Density and volume per atom across a set of crystals of space group Pmmn

Using MACE with MACE-MPA-0, the density and volume per atom were calculated for 11 crystals of space group Pmmn. The table below shows what came out. The mean atomic mass in the table comes from the formula of each crystal, not from the calculations.

| crystal | density (g/cm³) | volume per atom (Å³) | mean atomic mass (u) |
|---|---|---|---|
| NiCu2Sn | 9.170 | 13.8 | 76 |
| CoNi | 8.956 | 10.9 | 59 |
| Pb2SeS | 7.584 | 28.8 | 131 |
| HfTiSi2 | 7.250 | 16.2 | 71 |
| AlAg | 6.684 | 16.8 | 67 |
| ZnCu2O3 | 6.160 | 10.8 | 40 |
| Sn2SeS | 5.464 | 26.5 | 87 |
| Ge2SeS | 4.764 | 22.3 | 64 |
| Li6BiSb | 4.225 | 18.3 | 47 |
| ScAlN2 | 4.126 | 10.1 | 25 |
| Ca2Mg2OF6 | 2.998 | 13.0 | 24 |

The crystal with the highest density is NiCu2Sn (9.170 g/cm³), and the one with the lowest density is Ca2Mg2OF6 (2.998 g/cm³). Comparing any two crystals in the table, the one with the higher mean atomic mass will usually have the higher density too. This is a general pattern rather than a rule without exceptions. Sn2SeS does not follow this pattern. Its mean atomic mass of 87 u is higher than the 59 u of CoNi, yet its density, 5.464 g/cm³, is lower than that of CoNi (8.956 g/cm³). Let us look at the reason Sn2SeS is less dense than CoNi. Its atoms are heavier on average, which on its own would raise the density. However, they also take up more room (26.5 Å³ against 10.9 Å³ per atom), and because density is mean atomic mass over volume per atom, the larger volume outweighs the extra mass. A simple series shows a clear trend. In Ge2SeS 4.764 g/cm³, Sn2SeS 5.464 g/cm³, Pb2SeS 7.584 g/cm³, one element is replaced by the next one down its group, and each replacement raises the density.